Data for films that contain strontium: work function, surface energy and mean nearest-neighbour distance

The table below lists the work function, surface energy and mean nearest-neighbour distance of 7 films that contain strontium, as calculated with PBE in VASP.

\begin{tabular}{lrrrrr}
\hline
crystal & crystal structure & film & work function (eV) & surface energy (J/m²) & mean nearest-neighbour distance (Å) \\
\hline
SrN2(001) & I4/mmm & 12.6 Å & 2.919 & 0.523 & 1.6568 \\
SrIn2P2(11-20) & P6\_3/mmc & 6.2 Å & 3.963 & 0.765 & 2.6293 \\
SrAg2(110) & Imma & 8.2 Å & 3.240 & 0.686 & 2.9603 \\
SrNi2As2(100) & I4/mmm & 8.3 Å & 4.004 & 0.759 & 2.4779 \\
Sr2CuO4(001) & I4/mmm & 6.2 Å & 3.798 & 0.514 & 2.1380 \\
SrCo2As2(101) & I4/mmm & 11.1 Å & 4.226 & 0.907 & 2.4572 \\
SrAu2(11-20) & P6/mmm & 7.2 Å & 3.499 & 0.704 & 2.9314 \\
\hline
\end{tabular}

Of the crystals listed, SrCo2As2(101) has the highest surface energy, at 0.907 J/m², and Sr2CuO4(001) the lowest, at 0.514 J/m². As a rule, the crystals with the higher surface energy are also those with the larger work function. SrAg2(110) and Sr2CuO4(001) run against this tendency. Although SrAg2(110) has the higher surface energy (0.686 J/m², compared with 0.514 J/m² for Sr2CuO4(001)), its work function of 3.240 eV is smaller than the 3.798 eV of Sr2CuO4(001). SrN2(001) and Sr2CuO4(001) have nearly the same surface energy (0.523 J/m² and 0.514 J/m²), but clearly different values of the work function (2.919 eV and 3.798 eV).